### A table of volume per atom, shear modulus, minimum optical phonon frequency and maximum zone-centre phonon frequency without LO shift for crystals of space group Pmm2

For each of 8 crystals of space group Pmm2, we calculated the volume per atom, shear modulus, minimum optical phonon frequency and maximum zone-centre phonon frequency without LO shift with MACE-MPA-0, using MACE, and the results are collected in the table below.

\begin{tabular}{lrrrr}
\hline
crystal & volume per atom (Å³) & shear modulus (GPa) & min. optical phonon at Γ (cm⁻¹) & max. phonon at Γ, no LO shift (cm⁻¹) \\
\hline
CaTi2PbO6 & 13.8 & 41.97 & 76.82 & 771.99 \\
GaIn3SbN3 & 18.1 & 31.82 & 53.22 & 517.68 \\
Ti2TaAl3Co6 & 12.8 & 66.62 & 73.64 & 418.63 \\
SiGe2Pb & 26.5 & 19.51 & 56.43 & 293.89 \\
Mn2FeCu4Pt & 13.1 & 59.53 & 101.94 & 238.37 \\
Fe2CoNi & 11.5 & 57.34 & 128.16 & 234.44 \\
NbPt2Mo & 15.8 & 96.57 & 80.13 & 171.94 \\
In2CuAg & 20.3 & 8.29 & 37.05 & 167.62 \\
\hline
\end{tabular}

Of all the crystals in the table, SiGe2Pb has the largest volume per atom, at 26.5 Å³, and Fe2CoNi the smallest volume per atom, at 11.5 Å³. If you sort the table by minimum optical phonon frequency, you will find that a higher minimum optical phonon frequency generally means a smaller volume per atom. Look at NbPt2Mo and Ti2TaAl3Co6 to see that the rule is not strict: NbPt2Mo has a higher minimum optical phonon frequency (80.13 cm⁻¹ against 73.64 cm⁻¹), but a larger volume per atom (15.8 Å³ against 12.8 Å³).